The table lists mean nearest-neighbour distance, formation energy and minimum direct gap for 16 crystals that contain thallium, all calculated with r2SCAN in VASP.

| crystal | structure | mean nearest-neighbour distance (Å) | formation energy (eV/atom) | minimum direct gap (eV) |
|---|---|---|---|---|
| TaTlF8 | Amm2 | 1.99 | −2.82 | 2.72 |
| Y2GaTlO6 | R3 | 2.08 | −2.61 | 2.13 |
| Na3TlF6 | Fm-3m | 2.32 | −2.47 | 4.17 |
| CsNaYTlCl6 | F-43m | 2.85 | −2.21 | 4.87 |
| LaTlS2 | R-3m | 3.00 | −1.76 | 2.92 |
| LaTlSe2 | R-3m | 3.11 | −1.68 | 2.61 |
| YTlSe2 | R-3m | 2.99 | −1.63 | 2.45 |
| KTl2AsO4 | I-42m | 2.09 | −1.36 | 1.30 |
| Tl2GeSnCl6 | Pm | 2.59 | −1.10 | 3.41 |
| ScTlAg2S4 | I-4 | 2.49 | −0.75 | 1.23 |
| GaTlS2 | I4/mcm | 2.51 | −0.74 | 1.04 |
| TaTl3Se4 | I-43m | 2.72 | −0.71 | 2.57 |
| InTlS2 | I4/mcm | 2.71 | −0.69 | 1.24 |
| Tl2SeBr6 | Fm-3m | 2.82 | −0.68 | 2.16 |
| AlTlAg2S4 | I-4 | 2.37 | −0.57 | 0.87 |
| Tl4PbTe3 | I4/mcm | 3.22 | −0.41 | 0.46 |

- Crystals with a higher formation energy mostly have a smaller minimum direct gap, though not without exceptions.
- Tl2GeSnCl6 runs against this: its formation energy is higher than that of Y2GaTlO6 (−1.10 eV/atom against −2.61 eV/atom), yet its minimum direct gap, 3.41 eV, is larger than the 2.13 eV of Y2GaTlO6.
- With −0.41 eV/atom, Tl4PbTe3 has the highest formation energy in the table, while TaTlF8 has the lowest, −2.82 eV/atom.

Caution: some of these crystals exist only on paper, and calculations like these cannot tell whether all of them can be made.